### Table of band gaps for crystals that contain strontium

For 11 crystals that contain strontium, we report the band gaps as obtained from calculations with rev-vdW-DF2, run in CP2K. Structural relaxation was done in a separate, earlier step with r2SCAN, and the values here were computed on the resulting structures. The mean atomic mass is included for reference and comes from the formula, not from the calculations.

```
crystal        structure  band gap (eV)  mean atomic mass (u)
Sr2InPd2            C2/c            0.0                 100.6
Sr2ZnPd2            C2/c            0.0                  90.7
Sr2MgPd2            C2/c            0.0                  82.5
Sr2ZrTiO6           I4/m            2.6                  41.0
Sr3As4              Fdd2            0.6                  80.4
Sr2Hf2TeO5          I422            1.8                  74.0
SrAgSF            P4/nmm            1.2                  61.6
SrAu5             P6/mmm            0.0                 178.7
Sr2CaMgCu4Sb4       C2/m            0.0                  81.7
Sr3Zr2HfO9        P4/mmm            3.4                  51.2
Ba2SrHf3O9        P4/mmm            3.7                  69.4
```

The mean band gap is 2.9 eV among the 4 crystals that contain oxygen and 0.3 eV among the rest. As a rule, though not without exceptions, the crystals whose mean atomic mass is higher are those whose band gap is smaller. One departure from this trend is Ba2SrHf3O9: its mean atomic mass of 69.4 u is higher than that of Sr2ZrTiO6 (41.0 u), yet its band gap, 3.7 eV, is larger than the 2.6 eV of Sr2ZrTiO6.